Crystals of four elements: minimum direct gaps

This brief covers 6 crystals of four elements. The minimum direct gaps in the table come from my r2SCAN calculations in GPAW 26.7.0. All calculations start from structures relaxed with PBEsol. I took the mean atomic mass from the formula, not from the calculations.

| crystal | structure | minimum direct gap (eV) | mean atomic mass (u) |
|---|---|---|---|
| MgAu2SnS4 | I-4 | 0.2 | 83 |
| ZnGeSeC | I2_12_12_1 | 1.1 | 57 |
| Ba2SrSn3O9 | Cmmm | 2.1 | 57 |
| Al2GaInN4 | Cm | 2.2 | 37 |
| ScAl2GaN4 | P3m1 | 3.5 | 28 |
| La2ScAlO6 | P4/mmm | 3.5 | 45 |

Mean minimum direct gap: 3.1 eV for the 3 crystals that contain aluminium, 1.1 eV for all others. Where the minimum direct gap is larger, the mean atomic mass is usually lower. Compare La2ScAlO6 with Al2GaInN4: La2ScAlO6 has the larger minimum direct gap (3.5 eV versus 2.2 eV), but a mean atomic mass (45 u) that is higher than that of Al2GaInN4 (37 u).